# Minimum direct gaps computed for crystals of space group P3m1

The following table gives calculated minimum direct gaps for 10 crystals of space group P3m1. The calculations used HSE06 and were carried out with VASP. The geometries used here were obtained from an earlier relaxation with PBEsol. Mean atomic masses are included for reference. They follow from the formula of each crystal.

```
crystal     mean atomic mass (u)  minimum direct gap (eV)
Cd4TeSe3                   101.8                      1.1
Zn2CdTeS2                   72.5                      1.2
ZnCdHgSe3                  102.5                      1.0
Ga3SbP2                     65.5                      0.5
ZnBeS2                      34.6                      4.5
YAl2InN4                    39.2                      2.4
BeSnS2                      48.0                      1.2
MgCd3TeSe3                  90.8                      1.6
HfSi5C6                     32.6                      1.8
GaInP2                      61.6                      1.5
```

- Within the table, the minimum direct gap is largest for ZnBeS2, at 4.5 eV, and smallest for Ga3SbP2, at 0.5 eV.
- Crystals with a larger minimum direct gap tend to have a lower mean atomic mass, although the relation is not strict.
- One case that departs from this is MgCd3TeSe3, whose minimum direct gap of 1.6 eV exceeds the 1.2 eV of BeSnS2, while its mean atomic mass of 90.8 u is higher than the 48.0 u of BeSnS2.